### Calculated transverse speed of sound, elastic constant C11 and shear modulus of crystals that contain zinc

I run PET-OMat-S calculations in UPET for 14 crystals that contain zinc, and the table shows the resulting transverse speed of sound, elastic constant C11 and shear modulus.

| crystal | transverse speed of sound (km/s) | C11 (GPa) | shear modulus (GPa) |
|---|---|---|---|
| Zn2Re2O7 (Fd-3m) | 2.86 | 245.14 | 63.9 |
| ZnRh (CsCl type) | 2.60 | 221.28 | 68.6 |
| HfZn2Ge (P4/mmm) | 2.15 | 165.77 | 44.2 |
| ZnNiSn2 (P-3m1) | 2.02 | 113.06 | 31.0 |
| ZnTe (rock salt) | 2.02 | 103.54 | 27.1 |
| Mg2ZnCdS4 (P3m1) | 2.55 | 84.70 | 20.6 |
| Zn3Te2S (P3m1) | 2.17 | 84.68 | 23.9 |
| MgZn4Te2Se3 (R3m) | 2.06 | 80.40 | 20.6 |
| ZnCd3Se3S (R3m) | 1.90 | 78.47 | 18.4 |
| ZnPbS2 (R-3m) | 1.24 | 76.59 | 10.0 |
| ZnGeTe2 (P4/mmm) | 2.04 | 75.51 | 26.5 |
| Zn3Cd2Te2S3 (R3m) | 2.00 | 69.64 | 19.5 |
| Mg2Zn5CdTe8 (R3m) | 1.85 | 63.70 | 17.0 |
| Mg2ZnTe2S (P3m1) | 1.87 | 54.68 | 13.3 |

Crystals with a higher elastic constant C11 mostly have a higher shear modulus as well, though not without exception. Compare Mg2ZnCdS4 with ZnGeTe2. The elastic constant C11 is 84.70 GPa for Mg2ZnCdS4 and 75.51 GPa for ZnGeTe2. The shear modulus is 20.6 GPa and 26.5 GPa. So Mg2ZnCdS4 has the higher elastic constant C11 and yet the lower shear modulus. One more counterexample involves Zn3Cd2Te2S3 and ZnPbS2. For Zn3Cd2Te2S3 the elastic constant C11 is 69.64 GPa, and for ZnPbS2 it is 76.59 GPa, so ZnPbS2 has the higher elastic constant C11, but the shear modulus of ZnPbS2 (10.0 GPa) is lower than that of Zn3Cd2Te2S3 (19.5 GPa). The crystals that contain tellurium (7 of them) have a mean elastic constant C11 of 76.02 GPa, the others one of 140.72 GPa.